## Calculated transverse speed of sound, mean nearest-neighbour distance, Poisson's ratio and longitudinal speed of sound of crystals that contain titanium

The following table gives calculated values for 13 crystals that contain titanium. The transverse speed of sound, mean nearest-neighbour distance, Poisson's ratio and longitudinal speed of sound were computed with SevenNet-l3i5, and all runs were performed with SevenNet 0.13.0.

| crystal | structure | transverse speed of sound (km/s) | mean nearest-neighbour distance (Å) | Poisson's ratio | longitudinal speed of sound (km/s) |
|---|---|---|---|---|---|
| Ti2N2O | I4/mmm | 3.063 | 1.90 | 0.42 | 8.3 |
| HfTi2Pb3O9 | Pmm2 | 1.863 | 2.03 | 0.31 | 3.5 |
| YTi3O6 | R3 | 3.101 | 2.05 | 0.38 | 7.0 |
| Sr4TiRuO8 | Cmmm | 3.390 | 2.13 | 0.29 | 6.2 |
| Ti2NbCN2 | P3m1 | 4.791 | 2.14 | 0.29 | 8.8 |
| Ti3Co3SiGe2 | P-6 | 2.895 | 2.43 | 0.34 | 5.9 |
| TiVSi4 | F222 | 3.905 | 2.51 | 0.30 | 7.3 |
| Ti2NiPd3Ge3 | Amm2 | 2.050 | 2.54 | 0.39 | 4.9 |
| Ti2PBr | P-6m2 | 3.882 | 2.54 | 0.11 | 5.9 |
| TiTaSi2Ge2 | F222 | 3.187 | 2.61 | 0.28 | 5.8 |
| TiNbRu2 | P4/mmm | 2.176 | 2.69 | 0.41 | 5.6 |
| TiMo7 | Cmmm | 1.969 | 2.72 | 0.43 | 5.6 |
| Ti4TaAlGa4 | C2/m | 2.070 | 2.79 | 0.38 | 4.7 |

Among all entries, the transverse speed of sound is highest for Ti2NbCN2, with 4.791 km/s, and lowest for HfTi2Pb3O9, with 1.863 km/s. Crystals with a higher longitudinal speed of sound tend to have a higher transverse speed of sound as well, although the relation is not strict. Ti2N2O and Ti2PBr form an exception: the higher longitudinal speed of sound belongs to Ti2N2O (8.3 km/s, compared with 5.9 km/s), whereas its transverse speed of sound (3.063 km/s) is lower than that of Ti2PBr (3.882 km/s).